The table holds 13 crystals that contain oxygen. It lists their Debye temperature, maximum zone-centre phonon frequency without LO shift and bulk modulus. SevenNet 0.13.0 was used to compute these with SevenNet-l3i5.

```
crystal     structure  elastic Debye temperature (K)  max. phonon at Γ, no LO shift (cm⁻¹)  bulk modulus (GPa)
Zr3O2            R-3c                            417                                   500               228.0
ZrHfGe2O8         I-4                            523                                   747               212.0
BaHfAl2O6      P4/mmm                            578                                   954               186.3
Lu2GaInO6          R3                            402                                   604               160.4
Ba2TiRuO6       Fm-3m                            505                                   672               158.8
Sc2GaInO6       P-3m1                            425                                   599               153.1
AlIn3Cu4O8       C2/m                            374                                   668               131.2
TiNbPb2O6         R3m                            362                                   681               118.5
MgZn2CdO4        Amm2                            330                                   551               103.2
Zn4CdSnO6          Cm                            261                                   493                97.5
CaSnBi2O6         R-3                            318                                   586                72.7
La2AsO2        I4/mmm                            256                                   455                54.0
La3YO           Pm-3m                            175                                   194                53.7
```

The highest maximum zone-centre phonon frequency without LO shift belongs to BaHfAl2O6, with 954 cm⁻¹. The lowest belongs to La3YO, with 194 cm⁻¹. The Debye temperature mostly grows with the maximum zone-centre phonon frequency without LO shift. A few crystals may break this pattern. TiNbPb2O6 and Sc2GaInO6 go against this tendency. TiNbPb2O6 has the higher maximum zone-centre phonon frequency without LO shift, 681 cm⁻¹ against 599 cm⁻¹. Yet its Debye temperature is lower, 362 K against 425 K.